Calculated values of density, density of states near the Fermi level, Fermi velocity and lattice parameter a for 10 crystals with the Heusler structure are collected in the table. The calculations used PBEsol in ABINIT.

```
crystal,density (g/cm³),DOS within 0.2 eV of the Fermi level (states/eV per atom),mean Fermi velocity (×10⁵ m/s),a (Å)
TaWMo2,14.5,0.46,7.39,6.34
AlRu2W,12.3,0.98,2.56,6.07
TiTaRu2,12.0,0.94,3.31,6.19
HfInCu2,11.1,0.32,7.29,6.32
CuAg2Sn,9.7,0.22,11.91,6.48
AlRuMo2,9.0,1.25,3.40,6.17
TiAlRu2,8.4,0.88,3.38,6.03
MgInAg2,8.0,0.21,14.12,6.64
VBeFe2,7.1,0.82,2.37,5.43
Al2NiCu,6.0,0.23,10.22,5.80
```

With 6.64 Å, MgInAg2 has the largest lattice parameter a in the table, while VBeFe2 has the smallest, 5.43 Å. As a rule, a higher Fermi velocity goes with a larger lattice parameter a in this table. Against the trend, the lattice parameter a of Al2NiCu (5.80 Å) is smaller than that of TiTaRu2 (6.19 Å), even though the Fermi velocity of Al2NiCu is higher, 10.22 ×10⁵ m/s against 3.31 ×10⁵ m/s.